Computed mean nearest-neighbour distances of crystals that contain gallium

We look at 9 crystals that contain gallium in this table. The mean nearest-neighbour distances were calculated with PET-OMat-S+D3(BJ), using UPET. Mean atomic mass comes straight from the chemical formula, not from the calculations.

| crystal | mean nearest-neighbour distance (Å) | mean atomic mass (u) |
|---|---|---|
| GaAlN2 (P4/mmm) | 2.0693 | 31 |
| Sc3GaN4 (R-3m) | 2.2020 | 33 |
| LiGaS2 (R3m) | 2.2449 | 35 |
| AlGa5N6 (P3m1) | 1.9357 | 38 |
| SrLaGaO4 (I4mm) | 2.1134 | 51 |
| GaAl3As4 (P-43m) | 2.4552 | 56 |
| AlGa2SbAs2 (P1) | 2.4874 | 73 |
| GaCuBr4 (P2/m) | 2.5411 | 75 |
| Ga4BiSb3 (Pm) | 2.6659 | 107 |

The largest mean nearest-neighbour distance belongs to Ga4BiSb3 (2.6659 Å). The smallest mean nearest-neighbour distance belongs to AlGa5N6 (1.9357 Å). In most cases a larger mean nearest-neighbour distance goes with a higher mean atomic mass. Take Sc3GaN4 and AlGa5N6. The mean nearest-neighbour distance of Sc3GaN4 is larger, 2.2020 Å against 1.9357 Å. But its mean atomic mass is lower, 33 u against 38 u.